**Crystals of three elements: volume per atom, longitudinal speed of sound and estimated Vickers hardness**

The table lists the volume per atom, longitudinal speed of sound and estimated Vickers hardness of 8 crystals of three elements, calculated with PBEsol in GPAW 26.7.0.

| crystal | volume per atom (Å³) | longitudinal speed of sound (km/s) | estimated Vickers hardness (GPa) |
|---|---|---|---|
| AlIn2Sb3 (P3m1) | 32.5 | 3.856 | 3.6 |
| Ga5BAs6 (P3m1) | 21.5 | 5.081 | 6.6 |
| AlIn3Sb4 (Pmm2) | 32.8 | 3.773 | 3.5 |
| Al3InN4 (P-43m) | 11.6 | 8.317 | 14.4 |
| Ga3InAs4 (P-43m) | 24.2 | 4.533 | 5.3 |
| In3As2N (I-4m2) | 23.2 | 4.269 | 4.3 |
| Ga2SbAs (Pmn2_1) | 25.7 | 4.409 | 5.2 |
| Al2SbAs (P-4m2) | 25.9 | 5.154 | 5.0 |

Al3InN4 has the highest longitudinal speed of sound in the table (8.317 km/s) and AlIn3Sb4 the lowest (3.773 km/s). Where the longitudinal speed of sound is higher, the estimated Vickers hardness is mostly higher too. Compare Al2SbAs with Ga3InAs4: the longitudinal speed of sound is 5.154 km/s and 4.533 km/s respectively, so Al2SbAs has the higher longitudinal speed of sound, yet its estimated Vickers hardness is lower (5.0 GPa against 5.3 GPa). The 4 crystals that contain antimony have a mean longitudinal speed of sound of 4.298 km/s. The others average 5.550 km/s.